For 9 films that contain gold, I calculated the work function and density of states near the Fermi level with PBEsol as implemented in VASP. The results are collected in the following table.

```
crystal         crystal structure                     film  work function (eV)  DOS within 0.2 eV of the Fermi level (states/eV per atom)
AgAu(11-20)               WC type                    4.3 Å                 5.0                                                      0.268
AgAu5(110)                      –   8 Å, Au at the surface                 4.9                                                      0.307
InAu2Sb(100)                 Pmmn                    6.5 Å                 4.6                                                      0.342
Cu3Au3Si2(100)                  –   7 Å, Au at the surface                 5.2                                                      0.348
CuAuBi(100)                P4/nmm                    8.4 Å                 4.6                                                      0.366
Li2GaAu(110)                F-43m                    6.5 Å                 3.8                                                      0.382
InAgAu(110)          half-Heusler                    4.5 Å                 4.5                                                      0.386
ZrAu2(110)                      –  10 Å, Au at the surface                 4.4                                                      0.484
AuO2(001)                I4_1/amd                    7.1 Å                 6.5                                                      1.099
```

The work function ranges from 3.8 eV for Li2GaAu(110) to 6.5 eV for AuO2(001). I could not identify a clear trend linking the densities of states near the Fermi level to the work functions in this set.